Calculations with PBEsol in VASP give the lattice parameter a, minimum optical phonon frequency and maximum zone-centre phonon frequency without LO shift of the 14 crystals of space group P2_13 shown in the table. The mean atomic mass column is derived from the formula of each crystal, not calculated.

| crystal | mean atomic mass (u) | a (Å) | min. optical phonon at Γ (cm⁻¹) | max. phonon at Γ, no LO shift (cm⁻¹) |
|---|---|---|---|---|
| TiSO | 32 | 5.374 | 174 | 572.36 |
| IrAsSe | 115 | 5.944 | 117 | 278.33 |
| IrSbSe | 131 | 6.186 | 99 | 236.98 |
| CoGe | 66 | 4.568 | 144 | 299.80 |
| GaPt | 132 | 4.904 | 73 | 228.83 |
| CaPt | 118 | 5.508 | -28 | 227.70 |
| NiSi | 43 | 4.469 | 117 | 385.49 |
| PtBiSe | 161 | 6.447 | 49 | 176.88 |
| AlPt | 111 | 4.868 | 99 | 346.51 |
| PdAsSe | 87 | 6.080 | 82 | 227.77 |
| AlCo | 43 | 4.545 | 141 | 418.42 |
| RuGe | 87 | 4.836 | 119 | 301.54 |
| NiAsS | 55 | 5.611 | 120 | 329.08 |
| AlCu | 45 | 4.741 | 81 | 339.05 |

The highest minimum optical phonon frequency in the table belongs to TiSO, with 174 cm⁻¹. The lowest belongs to CaPt, with -28 cm⁻¹. The maximum zone-centre phonon frequency without LO shift and the minimum optical phonon frequency tend to rise together: where the maximum zone-centre phonon frequency without LO shift is higher, the minimum optical phonon frequency is usually higher too.

The trend does not hold for every pair. NiSi has the higher maximum zone-centre phonon frequency without LO shift (385.49 cm⁻¹ against 299.80 cm⁻¹), yet its minimum optical phonon frequency is lower than that of CoGe (117 cm⁻¹ against 144 cm⁻¹). Likewise, AlCu has a higher maximum zone-centre phonon frequency without LO shift than IrAsSe, 339.05 cm⁻¹ against 278.33 cm⁻¹, while the minimum optical phonon frequency of AlCu is lower than that of IrAsSe, 81 cm⁻¹ against 117 cm⁻¹.

Negative entries in the phonon table are to be read as imaginary frequencies. An imaginary frequency indicates that the structure, as given, is not stable.